### Overview of maximum gap near the Fermi level and distance to the site's neighbours in point defects in crystals that contain arsenic

For 7 point defects in crystals that contain arsenic, we calculated the maximum gap near the Fermi level and distance to the site's neighbours with r2SCAN in VASP 6.6.1, and the results are collected below.

```json
[
  {"crystal": "Ga6SbAs5", "crystal structure": "R3", "defect": "20% Si", "max. gap near the Fermi level (eV)": 0.316, "mean distance to neighbours (Å)": 2.394},
  {"crystal": "As2Se3", "crystal structure": "–", "defect": "6.25% Si, sheet", "max. gap near the Fermi level (eV)": 0.610, "mean distance to neighbours (Å)": 2.491},
  {"crystal": "Al3Ga4As7", "crystal structure": "R3m", "defect": "Bi-doped, cell of 42 atoms", "max. gap near the Fermi level (eV)": 0.928, "mean distance to neighbours (Å)": 2.650},
  {"crystal": "Al4As3P", "crystal structure": "Pmm2", "defect": "Sn-doped, cell of 32 atoms", "max. gap near the Fermi level (eV)": 1.151, "mean distance to neighbours (Å)": 2.605},
  {"crystal": "AlGaAsP", "crystal structure": "Pmm2", "defect": "Hg-doped, cell of 32 atoms", "max. gap near the Fermi level (eV)": 1.375, "mean distance to neighbours (Å)": 2.552},
  {"crystal": "AlGa2AsP2", "crystal structure": "P3m1", "defect": "Te-doped, cell of 24 atoms", "max. gap near the Fermi level (eV)": 1.408, "mean distance to neighbours (Å)": 2.670},
  {"crystal": "AlAs", "crystal structure": "zinc blende", "defect": "Sn-doped, cell of 54 atoms", "max. gap near the Fermi level (eV)": 1.608, "mean distance to neighbours (Å)": 2.618}
]
```

There is a general tendency here: where the maximum gap near the Fermi level is larger, the distance to the site's neighbours is usually larger as well. One exception is Hg-doped AlGaAsP against Bi-doped Al3Ga4As7: Hg-doped AlGaAsP has the larger maximum gap near the Fermi level (1.375 eV against 0.928 eV), yet its distance to the site's neighbours is smaller, at 2.552 Å compared with 2.650 Å. The distance to the site's neighbours ranges from 2.394 Å for Ga6SbAs5 with 20% Si up to 2.670 Å for Te-doped AlGa2AsP2.